## Calculated Young's modulus, mean nearest-neighbour distance and minimum optical phonon frequency of crystals that contain indium

Below we give the Young's modulus, mean nearest-neighbour distance and minimum optical phonon frequency for 14 crystals that contain indium, as calculated with PET-MAD-S 1.6+D3(BJ) in UPET.

```
crystal	structure	Young's modulus (GPa)	mean nearest-neighbour distance (Å)	min. optical phonon at Γ (cm⁻¹)
Ga5InS6	Cm	53.34	2.343	65.63
In2SbP	R3m	62.09	2.631	28.80
In2Te5	Cmc2_1	24.52	2.816	16.33
Ga4InAs5	I-4	93.70	2.461	79.44
GaIn4As5	Imm2	71.52	2.555	45.20
InN	wurtzite	144.23	2.153	87.36
Al2Ga2InSb5	Cm	66.00	2.664	41.85
Al2InP3	I-4m2	103.61	2.396	87.84
AlGaIn2Sb4	Pmm2	59.22	2.701	43.44
Y2ScInN4	C2/m	270.52	2.322	118.23
In6BAs7	R3m	64.22	2.507	25.45
GaInS2	Pm	50.44	2.367	55.50
YIn2N3	P-3m1	252.44	2.348	106.51
Al2Ga2InAs5	Cm	93.85	2.457	55.46
```

The minimum optical phonon frequency ranges from 16.33 cm⁻¹ for In2Te5 to 118.23 cm⁻¹ for Y2ScInN4. A larger mean nearest-neighbour distance mostly goes with a lower minimum optical phonon frequency in this set.

One exception is Al2InP3: its mean nearest-neighbour distance is larger than that of Ga5InS6 (2.396 Å against 2.343 Å), yet its minimum optical phonon frequency is higher (87.84 cm⁻¹ against 65.63 cm⁻¹). Although the mean nearest-neighbour distance of Ga5InS6 (2.343 Å) is close to that of Y2ScInN4 (2.322 Å), their minimum optical phonon frequency differs clearly, at 65.63 cm⁻¹ and 118.23 cm⁻¹.